## Mean nearest-neighbour distance and minimum direct gap for a set of crystals of space group P1

This table contains 11 crystals of space group P1. Their mean nearest-neighbour distance and minimum direct gap were computed with r2SCAN in VASP 6.6.1. The ability to make all of these crystals is not demonstrated by such calculations, and some of them are known only on paper.

```
crystal         mean nearest-neighbour distance (Å)  minimum direct gap (eV)
Cu4SiGeS6                                     2.200                    0.787
CdAg2HgAs2S6                                  2.349                    1.724
Mg3Si2Ge2SnN8                                 1.864                    2.254
Ge2SnS2O4                                     1.871                    2.286
Li4SiGeS6                                     2.221                    3.137
Si6Ge3Sn3N16                                  1.768                    3.171
Ta3NbO10                                      1.887                    3.558
SiGeSnO6                                      1.698                    3.825
Mg3ZnSi2Ge2O12                                1.747                    3.947
Mg3Ti2ZnSi2O12                                1.774                    3.987
Li4AlGa3O8                                    1.853                    4.361
```

- A general tendency is observed for the minimum direct gap to fall as the mean nearest-neighbour distance rises.
- The tendency is not followed by Li4AlGa3O8 and SiGeSnO6. Although the mean nearest-neighbour distance of Li4AlGa3O8 is larger (1.853 Å against 1.698 Å), its minimum direct gap is larger than that of SiGeSnO6 (4.361 eV against 3.825 eV).
- A further exception is formed by Li4SiGeS6 and Mg3Si2Ge2SnN8: Li4SiGeS6 has the larger mean nearest-neighbour distance of the two (2.221 Å against 1.864 Å), yet its minimum direct gap is larger than that of Mg3Si2Ge2SnN8 (3.137 eV against 2.254 eV).